Computed longitudinal speed of sound and maximum zone-centre phonon frequency without LO shift for crystals of two elements

All values in the table were calculated with PET-OMat-S in UPET and give the longitudinal speed of sound and maximum zone-centre phonon frequency without LO shift of 17 crystals of two elements.

```
crystal	structure	longitudinal speed of sound (km/s)	max. phonon at Γ, no LO shift (cm⁻¹)
SrNi5	P6/mmm	5.1	277.3
VCr	CsCl type	6.1	313.3
MnPd4	I4/mmm	3.8	243.2
LiTi2	P6_3/mmc	5.8	451.2
Li2Pt	P6/mmm	3.6	491.7
CoRh	Pm	5.3	255.6
Cu2Ir	CdI2 type	4.8	239.2
Cu8Ru	I4/mmm	4.9	221.8
LaY2	P-6m2	3.2	137.2
Al3Sn	Cmmm	4.6	241.2
TiB2	P6/mmm	11.3	883.6
WO3	P4/nmm	7.6	985.5
ScIn3	Cu3Au type	3.4	174.9
In2Co	P4/mmm	4.2	218.2
Pd3Pt5	I4/mmm	4.0	213.3
MnCo2	cubic Laves	5.4	391.9
Ag5Sn	R32	3.3	152.4
```

Of all entries, WO3 has the highest maximum zone-centre phonon frequency without LO shift and LaY2 the lowest maximum zone-centre phonon frequency without LO shift, with 985.5 cm⁻¹ and 137.2 cm⁻¹. The crystals with a higher maximum zone-centre phonon frequency without LO shift mostly also have a higher longitudinal speed of sound. One exception is Li2Pt, whose maximum zone-centre phonon frequency without LO shift (491.7 cm⁻¹) is higher than that of Cu8Ru (221.8 cm⁻¹) while its longitudinal speed of sound (3.6 km/s) is lower than that of Cu8Ru (4.9 km/s).